7 crystals of four elements. Columns: maximum atomic spin moments. Values calculated with r2SCAN0, run in VASP. Relaxation was done separately, with PBEsol. The mean atomic mass needs no calculation and is given from the formula.

```json
[
  {"crystal": "Cu2GeSnO6 (R3)", "max. spin moment of an atom (μB)": 0.731, "mean atomic mass (u)": 41.44},
  {"crystal": "MgCr4CdSe8 (F-43m)", "max. spin moment of an atom (μB)": 3.238, "mean atomic mass (u)": 69.75},
  {"crystal": "KCr2TlF6 (Fm-3m)", "max. spin moment of an atom (μB)": 3.852, "mean atomic mass (u)": 46.15},
  {"crystal": "LaAlFe2O6 (R3)", "max. spin moment of an atom (μB)": 4.185, "mean atomic mass (u)": 37.36},
  {"crystal": "AlFe2SbO6 (R3)", "max. spin moment of an atom (μB)": 4.190, "mean atomic mass (u)": 35.64},
  {"crystal": "LiMnPO4 (I-4)", "max. spin moment of an atom (μB)": 4.589, "mean atomic mass (u)": 22.41},
  {"crystal": "LiMnPO4 (P-42_1m)", "max. spin moment of an atom (μB)": 4.597, "mean atomic mass (u)": 22.41}
]
```

Where the maximum atomic spin moment is larger, the mean atomic mass is mostly lower. MgCr4CdSe8 and Cu2GeSnO6 go against the trend. Maximum atomic spin moment: 3.238 μB and 0.731 μB. Mean atomic mass: 69.75 u and 41.44 u, so the mean atomic mass of MgCr4CdSe8 is higher. The largest maximum atomic spin moment belongs to LiMnPO4 (P-42_1m) (4.597 μB) and the smallest to Cu2GeSnO6 (0.731 μB).